Calculations with PBEsol in the unnamed code provide the distance to the site's neighbours, maximum atomic spin moment and change in volume per atom of 10 point defects in crystals that contain nickel, which are given in the table below.

```json
[
  {"crystal": "Ni8Ge", "crystal structure": "I4/mmm", "defect": "Cu-doped, cell of 27 atoms", "mean distance to neighbours (Å)": 2.4731, "max. spin moment of an atom (μB)": 0.322, "change in volume (%)": 0.304},
  {"crystal": "InNi", "crystal structure": "CsCl type", "defect": "6.25% Co", "mean distance to neighbours (Å)": 2.6819, "max. spin moment of an atom (μB)": 0.505, "change in volume (%)": -0.145},
  {"crystal": "Ti3Ni13", "crystal structure": "P-6m2", "defect": "11.1% V", "mean distance to neighbours (Å)": 2.4799, "max. spin moment of an atom (μB)": 0.552, "change in volume (%)": -0.456},
  {"crystal": "Ni", "crystal structure": "hcp", "defect": "6.25% Cu", "mean distance to neighbours (Å)": 2.4649, "max. spin moment of an atom (μB)": 0.659, "change in volume (%)": 0.516},
  {"crystal": "FeNi", "crystal structure": "P4/mmm", "defect": "Au-doped, cell of 32 atoms", "mean distance to neighbours (Å)": 2.5645, "max. spin moment of an atom (μB)": 2.629, "change in volume (%)": 2.201},
  {"crystal": "Fe2Co3Ni3", "crystal structure": "Pmmm", "defect": "16.7% Pt", "mean distance to neighbours (Å)": 2.5323, "max. spin moment of an atom (μB)": 2.741, "change in volume (%)": 3.278},
  {"crystal": "FeNi3", "crystal structure": "Cu3Au type", "defect": "Zn-doped, cell of 32 atoms", "mean distance to neighbours (Å)": 2.4940, "max. spin moment of an atom (μB)": 2.855, "change in volume (%)": 0.183},
  {"crystal": "MnFe3Ni12", "crystal structure": "P4/mmm", "defect": "4.17% Co", "mean distance to neighbours (Å)": 2.4858, "max. spin moment of an atom (μB)": 2.990, "change in volume (%)": -0.136},
  {"crystal": "NiMoO4", "crystal structure": "P2/c", "defect": "Fe-doped, cell of 24 atoms", "mean distance to neighbours (Å)": 2.0075, "max. spin moment of an atom (μB)": 3.580, "change in volume (%)": 0.915},
  {"crystal": "DyNiSb", "crystal structure": "half-Heusler", "defect": "25% Hf", "mean distance to neighbours (Å)": 2.5677, "max. spin moment of an atom (μB)": 4.690, "change in volume (%)": -2.369}
]
```

Of the crystals listed, DyNiSb with 25% Hf has the largest maximum atomic spin moment, 4.690 μB, and Cu-doped Ni8Ge the smallest, 0.322 μB. No clear connection between the distance to the site's neighbours and the maximum atomic spin moment can be seen among these crystals. Ni with 6.25% Cu (distance to the site's neighbours 2.4649 Å, maximum atomic spin moment 0.659 μB) and MnFe3Ni12 with 4.17% Co (distance to the site's neighbours 2.4858 Å, maximum atomic spin moment 2.990 μB) agree closely in the first property and differ clearly in the second.